Results for crystals that contain oxygen: net spin moment per atom and density of states near the Fermi level

The table below lists the net spin moment per atom and density of states near the Fermi level of 10 crystals that contain oxygen, which I calculated with RPBE in VASP 6.6.1. Before these calculations, the structures had been relaxed with another method, namely PBE. The mean atomic mass is taken from the formula, so it is not a calculated result like the rest of the table.

| crystal | structure | net moment per atom (μB) | mean atomic mass (u) | DOS within 0.2 eV of the Fermi level (states/eV per atom) |
|---|---|---|---|---|
| Ba2TiTaO6 | P4/mmm | 0.041 | 59.9 | 0.25 |
| LaNiO3 | R-3c | 0.111 | 49.1 | 0.33 |
| SrVO3 | cubic perovskite | 0.075 | 37.3 | 0.34 |
| Ba2TaRuO6 | Fm-3m | 0.101 | 65.3 | 0.36 |
| SrRuO3 | I4/mcm | 0.391 | 47.3 | 0.41 |
| LaFeO3 | cubic perovskite | 0.629 | 48.6 | 0.47 |
| VO2 | rutile | 0.334 | 27.6 | 0.51 |
| TiRuO4 | Cmmm | 0.242 | 35.5 | 0.54 |
| LaFeO3 | R-3c | 0.657 | 48.6 | 0.55 |
| SrCaCo2O4 | I4/mmm | 0.505 | 38.7 | 0.71 |

Broadly, I see net spin moment per atom and density of states near the Fermi level rising and falling together here, in the sense that a larger net spin moment per atom tends to come with a higher density of states near the Fermi level. Compare SrRuO3 and TiRuO4. The net spin moment per atom is 0.391 μB for SrRuO3 and 0.242 μB for TiRuO4, the density of states near the Fermi level 0.41 states/eV per atom and 0.54 states/eV per atom. Here the crystal with the larger net spin moment per atom has the lower density of states near the Fermi level, contrary to the trend. If I average the net spin moment per atom over the 3 crystals that contain lanthanum, I get 0.466 μB. For the rest the mean is 0.241 μB.